The table lists 13 crystals of space group Cmcm that contain bismuth. For each one it gives the formation energy, density and volume per atom. All values were calculated with PET-OMat-S in UPET.

```
crystal,formation energy (eV/atom),density (g/cm³),volume per atom (Å³)
AgBi2,0.120,9.9,29.483
YBi2,-0.514,9.3,30.037
MgBi2,-0.032,8.6,28.515
Zr3BiN,-0.912,8.5,19.351
SrBi2,-0.568,8.1,34.617
CaBi2,-0.511,8.0,31.642
BaBi2,-0.589,8.0,38.493
Cs2AgBi,-0.334,5.2,46.459
VBiSe4,-0.349,5.0,32.120
BiSbSe4,-0.037,4.8,36.901
BiPSe4,-0.090,4.7,32.489
K2AgBi,-0.332,4.4,37.292
K4Bi3,-0.341,4.2,44.182
```

The volume per atom ranges from 19.351 Å³ for Zr3BiN up to 46.459 Å³ for Cs2AgBi. Sort the crystals by volume per atom, and the density mostly falls as you go. BaBi2 and BiPSe4 go against the trend. The volume per atom is 38.493 Å³ for BaBi2 and 32.489 Å³ for BiPSe4. But the density is 8.0 g/cm³ for BaBi2 and 4.7 g/cm³ for BiPSe4, so it is higher for BaBi2. The mean atomic mass of BaBi2 is 185.10 u. For BiPSe4 it is 92.64 u. This is why BaBi2 ends up denser than BiPSe4, even though each of its atoms has more room. By volume per atom, CaBi2 and VBiSe4 are almost twins, at 31.642 Å³ and 32.120 Å³. By density they are not. It is 8.0 g/cm³ for CaBi2 and 5.0 g/cm³ for VBiSe4.